## Crystals of three elements: Young's modulus, mean nearest-neighbour distance and Debye temperature

This table contains Young's modulus, mean nearest-neighbour distance and Debye temperature of 8 crystals of three elements. The values come from LDA calculations run in CP2K.

| crystal | structure | Young's modulus (GPa) | mean nearest-neighbour distance (Å) | elastic Debye temperature (K) |
|---|---|---|---|---|
| InAlSb2 | P3m1 | 67.5 | 2.68 | 238.65 |
| In3AsP2 | P3m1 | 82.3 | 2.54 | 278.98 |
| GaIn3P4 | P-43m | 97.5 | 2.43 | 327.53 |
| Na3AsS4 | I-43m | 32.4 | 2.42 | 256.12 |
| Zn2CdS3 | P3m1 | 75.9 | 2.33 | 304.06 |
| YSc2N3 | Immm | 366.6 | 2.24 | 785.17 |
| YAlN2 | R-3m | 266.3 | 2.18 | 652.10 |
| Ti4CN3 | Pm-3m | 560.8 | 2.10 | 1016.89 |

Of all entries, InAlSb2 shows the largest mean nearest-neighbour distance (2.68 Å) and Ti4CN3 the smallest (2.10 Å). Mean nearest-neighbour distance and Debye temperature tend to move in opposite directions here. Crystals with a larger mean nearest-neighbour distance mostly show a lower Debye temperature. In3AsP2 and Na3AsS4 do not follow this tendency. In3AsP2 has the larger mean nearest-neighbour distance (2.54 Å against 2.42 Å), but its Debye temperature is higher (278.98 K against 256.12 K).